# Computed distance to the site's neighbours, change in volume per atom and substitution energy of tellurium-doped crystals that contain selenium

This table gives calculated values of the distance to the site's neighbours, change in volume per atom and substitution energy for 12 tellurium-doped crystals that contain selenium. All values come from PET-MAD-S 1.6+D3(BJ) calculations run in UPET.

| crystal | crystal structure | defect | mean distance to neighbours (Å) | change in volume (%) | substitution energy (eV) |
|---|---|---|---|---|---|
| Bi4Se3 | R-3m | Te-doped, cell of 28 atoms | 3.054 | 1.0 | 0.21 |
| HfSeS | P2_1/m | Te-doped, cell of 24 atoms | 2.861 | 2.2 | 1.37 |
| Sn4SeS7 | Cm | Te-doped, cell of 24 atoms | 2.849 | 3.6 | 0.93 |
| Cd4Se3S | P-43m | Te-doped, cell of 32 atoms | 2.785 | 2.0 | 0.67 |
| CdSe | zinc blende | Te-doped, cell of 32 atoms | 2.781 | 1.3 | 0.48 |
| GaInSe2 | R3m | Te-doped, cell of 28 atoms | 2.778 | 1.8 | 0.65 |
| Cd6Se5S | P3m1 | Te-doped, cell of 36 atoms | 2.775 | 1.1 | 0.53 |
| GaIn3Se2S2 | P3m1 | Te-doped, cell of 32 atoms | 2.768 | 1.6 | 0.69 |
| WSeS | P-6m2 | Te-doped, cell of 24 atoms | 2.709 | 3.4 | 1.38 |
| WMoSe2S2 | P3m1 | Te-doped, cell of 24 atoms | 2.702 | 3.6 | 1.45 |
| Ga2SeS | P3m1 | Te-doped, cell of 32 atoms | 2.608 | 2.9 | 0.94 |
| MgH2SeO5 | C2/c | Te-doped, cell of 36 atoms | 1.819 | 2.5 | 0.20 |

On average, the change in volume per atom is 1.5 % for the 3 crystals that contain cadmium. For the remaining crystals it is 2.5 %. Crystals with a larger change in volume per atom tend to have a higher substitution energy as well. One exception is Te-doped MgH2SeO5, whose change in volume per atom of 2.5 % is larger than the 1.6 % of Te-doped GaIn3Se2S2, whilst its substitution energy, 0.20 eV, is lower than 0.69 eV.